For 14 crystals that contain cobalt, the density of states near the Fermi level and volume per atom were calculated with r2SCAN. The program used was VASP. The table below shows the results.

```json
[
  {"crystal": "Al3Co", "structure": "Cu3Au type", "DOS within 0.2 eV of the Fermi level (states/eV per atom)": 0.328, "volume per atom (Å³)": 13.3},
  {"crystal": "Mg2Co3Ni3C2", "structure": "P-4m2", "DOS within 0.2 eV of the Fermi level (states/eV per atom)": 0.592, "volume per atom (Å³)": 10.6},
  {"crystal": "Nb5Co4W", "structure": "P4/mmm", "DOS within 0.2 eV of the Fermi level (states/eV per atom)": 1.042, "volume per atom (Å³)": 14.6},
  {"crystal": "Co2Si", "structure": "P6_3/mmc", "DOS within 0.2 eV of the Fermi level (states/eV per atom)": 0.750, "volume per atom (Å³)": 10.3},
  {"crystal": "HfInFeCo", "structure": "F-43m", "DOS within 0.2 eV of the Fermi level (states/eV per atom)": 0.243, "volume per atom (Å³)": 14.7},
  {"crystal": "CrCo2Se4", "structure": "C2/m", "DOS within 0.2 eV of the Fermi level (states/eV per atom)": 0.233, "volume per atom (Å³)": 17.6},
  {"crystal": "Al3CoNiCu", "structure": "Amm2", "DOS within 0.2 eV of the Fermi level (states/eV per atom)": 0.404, "volume per atom (Å³)": 11.9},
  {"crystal": "CoNi2Pd3", "structure": "Amm2", "DOS within 0.2 eV of the Fermi level (states/eV per atom)": 0.959, "volume per atom (Å³)": 13.2},
  {"crystal": "Co3PtSi2Ge2", "structure": "Pm", "DOS within 0.2 eV of the Fermi level (states/eV per atom)": 0.358, "volume per atom (Å³)": 13.0},
  {"crystal": "CoAgSn2", "structure": "P-3m1", "DOS within 0.2 eV of the Fermi level (states/eV per atom)": 0.611, "volume per atom (Å³)": 19.6},
  {"crystal": "TiAlCoNi", "structure": "P4mm", "DOS within 0.2 eV of the Fermi level (states/eV per atom)": 0.886, "volume per atom (Å³)": 12.4},
  {"crystal": "CoAs2", "structure": "Pnnm", "DOS within 0.2 eV of the Fermi level (states/eV per atom)": 0.281, "volume per atom (Å³)": 15.3},
  {"crystal": "FeCo2NiB4", "structure": "Pm", "DOS within 0.2 eV of the Fermi level (states/eV per atom)": 0.328, "volume per atom (Å³)": 7.7},
  {"crystal": "CoPtO2", "structure": "R-3m", "DOS within 0.2 eV of the Fermi level (states/eV per atom)": 0.131, "volume per atom (Å³)": 10.3}
]
```

Knowing the density of states near the Fermi level of a crystal in this table does not tell us much about its volume per atom. The highest density of states near the Fermi level in the table belongs to Nb5Co4W (1.042 states/eV per atom), and the lowest to CoPtO2 (0.131 states/eV per atom).